## Results for crystals that contain strontium: volume per atom and maximum zone-centre phonon frequency without LO shift

Using MACE at the MACE-MPA-0 level, the volume per atom and maximum zone-centre phonon frequency without LO shift were computed for 8 crystals that contain strontium, and the table below reports them. While the other values are calculated, the mean atomic mass is simply obtained from the chemical formula.

\begin{tabular}{lrrrr}
\hline
crystal & structure & mean atomic mass (u) & volume per atom (Å³) & max. phonon at Γ, no LO shift (cm⁻¹) \\
\hline
SrTl & CsCl type & 146 & 34.943 & 82.1 \\
Cs2Sr8Si3S5 & Fmm2 & 67 & 32.402 & 365.9 \\
SrAg4SnO4 & C2 & 70 & 18.543 & 439.2 \\
Sr2RuBiO6 & P4/mmm & 58 & 14.822 & 608.6 \\
SrSc2TiO6 & R32 & 32 & 12.958 & 729.2 \\
Sr2ScNbO6 & I4/m & 41 & 13.572 & 769.2 \\
SrHfAl2O6 & R32 & 42 & 10.506 & 776.2 \\
BaSr2Zr3O9 & P4/mmm & 49 & 14.991 & 792.4 \\
\hline
\end{tabular}

The two properties tend to move together: where the mean atomic mass is higher, the volume per atom is usually larger too. The comparison between SrAg4SnO4 and Cs2Sr8Si3S5 departs from this pattern, since SrAg4SnO4 has the higher mean atomic mass, 70 u against 67 u, while its volume per atom is smaller, 18.543 Å³ against 32.402 Å³. The largest volume per atom in this set belongs to SrTl (34.943 Å³), and the smallest volume per atom belongs to SrHfAl2O6 (10.506 Å³).